In the table below are the Young's modulus, Poisson's ratio and density of 13 crystals that contain carbon. These values were not taken from elsewhere but calculated by us with PET-OMat-S in UPET.

```
crystal,structure,Young's modulus (GPa),Poisson's ratio,density (g/cm³)
Ta4WCN4,P3m1,490.25,0.254,14.800
HfTa4NbC4,C2/m,332.16,0.268,13.142
Hf3Nb2C2N3,Imm2,368.87,0.263,11.179
Nb2WCN2,Amm2,543.90,0.227,10.343
Ta2V3CN4,Amm2,549.75,0.223,9.961
TaGeC2,R3m,205.31,0.296,8.610
Ti3V3Tl2C2,P-4m2,144.11,0.340,8.347
HfTi3C4,C2/m,383.96,0.235,7.091
YGa2Ni2C,I4/mmm,97.29,0.366,6.492
Ti5CN4,Immm,418.70,0.239,5.245
AlAuC2N4,C2/m,117.64,0.277,5.146
Si4GeSn2C5,Pm,243.54,0.210,4.826
Si7Ge3SnC,Cm,114.25,0.255,3.717
```

- In most cases, the crystals whose Poisson's ratio is higher are those whose Young's modulus is lower.
- The comparison between Ta4WCN4 and Si4GeSn2C5 runs the other way. Although the Poisson's ratio of Ta4WCN4 is higher, at 0.254 against 0.210, its Young's modulus is higher, at 490.25 GPa against 243.54 GPa.
- TaGeC2 and Si7Ge3SnC form a further exception: TaGeC2 has the higher Poisson's ratio of the two (0.296 against 0.255), yet its Young's modulus of 205.31 GPa is higher than the 114.25 GPa of Si7Ge3SnC.
- Ta4WCN4 and Si7Ge3SnC have almost the same Poisson's ratio (0.254 and 0.255), yet their Young's modulus differs clearly, at 490.25 GPa and 114.25 GPa.